Density and mean nearest-neighbour distance across crystals of space group Pmn2_1 that contain selenium, calculated values

For 7 crystals of space group Pmn2_1 that contain selenium I calculated the density and mean nearest-neighbour distance with Stillinger-Weber in LAMMPS 22 Jul 2025. The results are in the table that follows. Mean atomic mass is fixed by the formula, so it is not a result of these calculations.

| crystal | density (g/cm³) | mean nearest-neighbour distance (Å) | mean atomic mass (u) |
|---|---|---|---|
| Zn2SeS | 4.687 | 2.38 | 60.45 |
| Cd2SeS | 5.316 | 2.55 | 83.96 |
| ZnCd2TeSeS | 5.446 | 2.53 | 88.14 |
| ZnCdSe2 | 5.551 | 2.49 | 83.93 |
| Cd2TeSe | 5.833 | 2.67 | 107.85 |
| HgCdSe2 | 7.004 | 2.62 | 117.74 |
| Hg2SeS | 8.004 | 2.56 | 128.05 |

Of all entries, Cd2TeSe shows the largest mean nearest-neighbour distance (2.67 Å), while Zn2SeS shows the smallest mean nearest-neighbour distance (2.38 Å). In general, a larger mean nearest-neighbour distance goes with a higher mean atomic mass in this set, with some exceptions. An example against the trend: Cd2TeSe has a larger mean nearest-neighbour distance than Hg2SeS, 2.67 Å compared with 2.56 Å, and still a lower mean atomic mass, 107.85 u compared with 128.05 u. With values of 2.55 Å and 2.56 Å, Cd2SeS and Hg2SeS are almost equal in mean nearest-neighbour distance, yet their mean atomic mass differs clearly: 83.96 u against 128.05 u.